The ionisation energy, electron affinity and minimum direct gap were calculated for 6 films with (100) faces. The method is PBE. The program is GPAW.

```
crystal,crystal structure,film,ionisation energy (eV),electron affinity (eV),minimum direct gap (eV)
YClO(100),P4/nmm,5.9 Å,6.7,3.2,3.48
SiSn(100),Pmma,"4.2 Å, H-capped",5.0,3.2,1.92
Ga2TeS2(100),I4_1md,14.5 Å,5.3,3.5,1.84
SnO2(100),rutile,7.2 Å,8.0,6.4,1.68
ZnCd2Te3(100),I-4m2,6.9 Å,5.2,3.8,1.46
Al4InSb5(100),Imm2,8.9 Å,4.8,4.0,0.85
```

Crystals with a larger electron affinity mostly have a smaller minimum direct gap. Compare SnO2(100) and ZnCd2Te3(100). SnO2(100) has a larger electron affinity, 6.4 eV against 3.8 eV. Yet its minimum direct gap is larger, 1.68 eV against 1.46 eV.